The table lists densities of states near the Fermi level for 7 crystals of space group P-6m2 that contain nitrogen, calculated with PW91 in FLEUR MaX-R8.1. Structures were relaxed beforehand with PBE. The mean atomic mass is not a calculated result. It follows from the formula.

| crystal | mean atomic mass (u) | DOS within 0.2 eV of the Fermi level (states/eV per atom) |
|---|---|---|
| Sc2TaAsN4 | 50 | 0.1 |
| Sc2TaSbN4 | 56 | 0.2 |
| TaNb4N5 | 62 | 0.1 |
| HfTiN2 | 64 | 0.3 |
| HfVN2 | 64 | 0.5 |
| Sc2TaBiN4 | 67 | 0.3 |
| HfRuN2 | 77 | 0.7 |

Crystals with a higher mean atomic mass mostly have a higher density of states near the Fermi level as well. Against this tendency, the mean atomic mass of Sc2TaBiN4 exceeds that of HfVN2 (67 u against 64 u), while its density of states near the Fermi level is lower: 0.3 states/eV per atom against 0.5 states/eV per atom. In the series Sc2TaAsN4 0.1 states/eV per atom, Sc2TaSbN4 0.2 states/eV per atom, Sc2TaBiN4 0.3 states/eV per atom, one element moves down its group and the density of states near the Fermi level rises at each step. For the 4 crystals that contain tantalum, the mean density of states near the Fermi level comes to 0.2 states/eV per atom. The remaining crystals give 0.5 states/eV per atom.